Band gaps of crystals that contain silicon

This entry lists 6 crystals that contain silicon together with their band gaps, which I obtained from HSE06 calculations in VASP. The geometries come from an earlier relaxation with PBEsol. Mean atomic masses follow from the formulas and are given here only for comparison.

| crystal | structure | band gap (eV) | mean atomic mass (u) |
|---|---|---|---|
| NdSiO | R-3m | 0.728 | 62.77 |
| Si5Ge6Sn | C2 | 1.046 | 57.91 |
| SiC | wurtzite | 3.182 | 20.05 |
| SnSiO4 | P321 | 4.094 | 35.13 |
| HfSi4GeN8 | Pm | 4.177 | 33.97 |
| Li2ZrSiO5 | P4/nmm | 6.577 | 23.69 |

On the whole, the band gap is smaller where the mean atomic mass is higher. An exception I find is HfSi4GeN8, whose mean atomic mass (33.97 u) is higher than that of SiC (20.05 u) while its band gap (4.177 eV) is larger than that of SiC (3.182 eV). In this set the band gap is smallest for NdSiO (0.728 eV) and largest for Li2ZrSiO5 (6.577 eV).